# Calculated electron affinity, ionisation energy and band gap of single layers

The table below gives the electron affinity, ionisation energy and band gap of 8 single layers. All values were obtained from r2SCAN calculations carried out in the unnamed code.

```
crystal	electron affinity (eV)	ionisation energy (eV)	band gap (eV)
MgB2H8	2.796	9.0	6.175
SiS2	3.031	6.9	3.831
ZrTe2I2	4.296	5.6	1.292
NbReS4	4.633	5.9	1.256
ZrSe3	4.710	5.7	0.962
Ta2NiO5	5.379	6.0	0.605
ZrTiSe4	5.426	5.8	0.402
ZrTi2Se6	5.377	5.6	0.183
```

Broadly speaking, the band gap and the electron affinity move in opposite directions: where the former is larger, the latter is usually smaller. Ta2NiO5 and ZrTi2Se6 depart from this pattern: with 0.605 eV against 0.183 eV, Ta2NiO5 has the larger band gap, yet its electron affinity of 5.379 eV is larger than the 5.377 eV found for ZrTi2Se6. Of the crystals considered, MgB2H8 has the largest band gap, at 6.175 eV, whereas ZrTi2Se6, at 0.183 eV, has the smallest.